# Point defects in crystals that contain tellurium: calculated maximum gap near the Fermi level and maximum atomic spin moment

The table below lists the maximum gap near the Fermi level and maximum atomic spin moment of 8 point defects in crystals that contain tellurium, which I calculated with PBEsol in Quantum ESPRESSO 7.5.

```
crystal	crystal structure	defect	max. gap near the Fermi level (eV)	max. spin moment of an atom (μB)
MgTe	wurtzite	Mg vacancy, cell of 35 atoms	2.2	0.2
Al4Te2SeS	–	As-doped, sheet, cell of 32 atoms	1.2	0.2
Sb2Te2Se	–	Sb vacancy (next to 6 Te), sheet, cell of 34 atoms	0.8	0.1
WTeSe	–	W vacancy, sheet, cell of 35 atoms	0.5	0.1
MnZnTe2	R3m	Te vacancy (next to 3 Mn and 1 Zn), cell of 27 atoms	0.3	4.3
AlInTeC	R3m	Al vacancy, cell of 27 atoms	0.3	0.6
MgMnTe2	P3m1	Mn-on-Mg antisite (site 3 of 3), cell of 36 atoms	0.3	4.3
CrGeTe3	–	Ga-doped, sheet, cell of 30 atoms	0.2	3.0
```

There was a general tendency for a larger maximum atomic spin moment to go with a smaller maximum gap near the Fermi level. One exception was the Mg vacancy in MgTe: its maximum atomic spin moment was larger than that of the Sb vacancy in Sb2Te2Se (0.2 μB against 0.1 μB), yet its maximum gap near the Fermi level was larger (2.2 eV against 0.8 eV). I split the table into the 3 crystals that contain selenium and the remainder. The mean maximum atomic spin moment was 0.1 μB for the first group and 2.5 μB for the second.